## Crystals of three elements, volume per atom, formation energy and density

For 12 crystals of three elements, we calculated the volume per atom, formation energy and density with PET-MAD-S 1.6, using UPET. The results are collected in the following table. No calculation is involved in the mean atomic mass. It is fixed by the formula.

```
crystal,structure,mean atomic mass (u),volume per atom (Å³),formation energy (eV/atom),density (g/cm³)
Sr2ZnBi2,Ibam,132,33.7,-0.872,6.5
In2CdSe4,I-4,94,29.3,-0.737,5.3
Cu3I2Br,Cc,87,25.6,-0.344,5.7
CuAg2Sn3,R-3c,106,21.7,0.106,8.1
MgZnS2,P4/mmm,38,16.9,-1.199,3.8
Ba2PtH6,Cmce,53,14.4,-0.643,6.1
Ti2AlN,P6_3/mmc,34,13.2,-1.310,4.3
YScN2,Pmmn,40,13.0,-2.056,5.2
ZrHf3C4,R-3m,84,12.7,-1.106,11.1
Al5In3N8,P3m1,37,12.3,-0.964,5.0
Sc3In2N5,I4/mmm,43,11.9,-1.286,6.1
ZrTi2C3,P-3m1,37,11.2,-1.003,5.5
```

Crystals with a higher mean atomic mass mostly have a higher formation energy as well. An exception: Sc3In2N5 has a mean atomic mass of 43 u and Al5In3N8 one of 37 u, so the mean atomic mass of Sc3In2N5 is higher. Even so, the formation energy of Sc3In2N5 (-1.286 eV/atom) is lower than that of Al5In3N8 (-0.964 eV/atom). The tendency also breaks down for Sr2ZnBi2 and Cu3I2Br. Although Sr2ZnBi2 has a higher mean atomic mass than Cu3I2Br, 132 u versus 87 u, its formation energy of -0.872 eV/atom is lower than the -0.344 eV/atom of Cu3I2Br. The highest formation energy in the table belongs to CuAg2Sn3, with 0.106 eV/atom, and the lowest to YScN2, with -2.056 eV/atom.